The table below lists the bulk modulus and minimum optical phonon frequency of 8 crystals of space group P3m1, all calculated with SevenNet-0+D3(BJ) in SevenNet.

```
crystal     bulk modulus (GPa)  min. optical phonon at Γ (cm⁻¹)
Ga8Se5S3                  27.5                             11.2
Ga8Se7S                   26.0                             11.5
HfPtSnSe6                 34.5                             13.7
In4Se3S                   34.3                             18.1
Ga3InS4                   30.6                             19.0
MgZnCd2Se4                50.0                             26.1
MgZnCd2S4                 60.6                             36.4
MgZnCd2O4                108.2                             40.9
```

The highest bulk modulus in the table belongs to MgZnCd2O4, at 108.2 GPa, while Ga8Se7S has the lowest, at 26.0 GPa. As a rule, though not in every case, the crystals with a higher bulk modulus are also those with a higher minimum optical phonon frequency. HfPtSnSe6 and Ga3InS4 run against this tendency. Although the bulk modulus of HfPtSnSe6 is higher, 34.5 GPa as against 30.6 GPa, its minimum optical phonon frequency (13.7 cm⁻¹) is lower than that of Ga3InS4 (19.0 cm⁻¹). Each step down the group decreases the bulk modulus, as the series MgZnCd2O4 108.2 GPa, MgZnCd2S4 60.6 GPa, MgZnCd2Se4 50.0 GPa shows.